Density and volume per atom for a set of crystals of space group R32

We calculate the density and volume per atom of 11 crystals of space group R32. We use PBE and run the calculations in VASP 6.6.1. The table below shows the results. No calculation gives the mean atomic mass. We take it from the formula.

| crystal | mean atomic mass (u) | density (g/cm³) | volume per atom (Å³) |
|---|---|---|---|
| Mg5Te | 41.5 | 2.90 | 23.8 |
| Mo3Si4 | 57.2 | 5.47 | 17.3 |
| B3C2 | 11.3 | 3.01 | 6.2 |
| ZrC3 | 31.8 | 4.68 | 11.3 |
| ScInS3 | 51.2 | 3.38 | 25.1 |
| As3O2 | 51.4 | 5.48 | 15.6 |
| Ca2Si3N3 | 25.8 | 2.85 | 15.0 |
| Li3H2 | 4.6 | 0.76 | 10.0 |
| Ba2B | 95.2 | 4.50 | 35.1 |
| Si3N2 | 22.5 | 2.81 | 13.3 |
| Bi4Te | 192.7 | 7.69 | 41.6 |

At the top of the density scale stands Bi4Te, with 7.69 g/cm³. At the bottom stands Li3H2, with 0.76 g/cm³. The table shows a trend. The mean atomic mass is usually higher in crystals whose density is higher. An exception is B3C2 against Ca2Si3N3. Its density is higher (3.01 g/cm³ against 2.85 g/cm³), yet its mean atomic mass is lower (11.3 u against 25.8 u). Each atom of Ca2Si3N3 occupies more space than one of B3C2, at 15.0 Å³ against 6.2 Å³. This explains the lower density of Ca2Si3N3, even though its atoms are heavier.